We calculate the volume per atom and density of 9 crystals of space group R3m with PET-MAD-S 1.6, using UPET, and collect the results in the table below. Unlike the other columns, the mean atomic mass comes from the chemical formula, not from a calculation.

```
crystal   volume per atom (Å³)  density (g/cm³)  mean atomic mass (u)
Ge2C3                    11.15             5.40                 36.26
ScInCdO4                 13.69             5.82                 48.03
YScIn2N4                 12.72             6.85                 52.44
Si3Ge4                   21.61             4.11                 53.54
Zn4SeS3                  20.34             4.46                 54.58
CuInS2                   19.55             5.15                 60.62
SiPbC2                   14.18             7.59                 64.83
CdHgAsCl                 30.07             5.85                105.84
SiPb2C                   24.46             7.71                113.62
```

Of all entries, CdHgAsCl shows the largest volume per atom (30.07 Å³) and Ge2C3 the smallest (11.15 Å³). Sort the table by mean atomic mass, and the volume per atom mostly increases along with it. SiPbC2 and Si3Ge4 go against the tendency. The mean atomic mass of SiPbC2 is higher (64.83 u, compared with 53.54 u), and still its volume per atom is smaller: 14.18 Å³ compared with 21.61 Å³.